Calculated electron affinity, minimum direct gap, mean nearest-neighbour distance and surface energy of films that contain selenium

The following table gives calculated values for 9 films that contain selenium. The electron affinity, minimum direct gap, mean nearest-neighbour distance and surface energy were computed with r2SCAN, and all runs were performed with the unnamed code.

\begin{tabular}{lrrrrrr}
\hline
crystal & crystal structure & film & electron affinity (eV) & minimum direct gap (eV) & mean nearest-neighbour distance (Å) & surface energy (J/m²) \\
\hline
Li3AlGa2Se3S3(010) & Cm & 11.0 Å & 3.5 & 2.74 & 2.37 & 0.086 \\
BeCdHgSe3(11-20) & P3m1 & 4.1 Å & 3.8 & 2.35 & 2.37 & 0.156 \\
Pb3Se2S(010) & Immm & 12.1 Å & 3.2 & 1.48 & 2.81 & 0.187 \\
ZnCdSe2(11-20) & P3m1 & 10.3 Å & 4.0 & 2.03 & 2.47 & 0.301 \\
TlAgSe(010) & Pnma & 11.5 Å & 3.6 & 1.39 & 2.77 & 0.304 \\
InCdAgSe3(010) & Cm & 8.5 Å & 4.3 & 1.48 & 2.57 & 0.323 \\
ZnSe(11-20) & R3m & 8.0 Å & 3.5 & 2.56 & 2.39 & 0.392 \\
BeSe(110) & zinc blende & 3.7 Å & 2.6 & 4.61 & 2.13 & 0.419 \\
ZnAl4As4Se(11-20) & R3m & 6.0 Å & 4.8 & 0.72 & 2.41 & 0.820 \\
\hline
\end{tabular}

Of the crystals in the table, BeSe(110) has the largest minimum direct gap, at 4.61 eV, and ZnAl4As4Se(11-20) the smallest, at 0.72 eV. Where the mean nearest-neighbour distance is larger, the minimum direct gap is usually smaller. One departure from the trend concerns Pb3Se2S(010) and ZnAl4As4Se(11-20). With a mean nearest-neighbour distance of 2.81 Å, Pb3Se2S(010) lies above ZnAl4As4Se(11-20) at 2.41 Å, but its minimum direct gap, 1.48 eV, is larger than that of ZnAl4As4Se(11-20), 0.72 eV.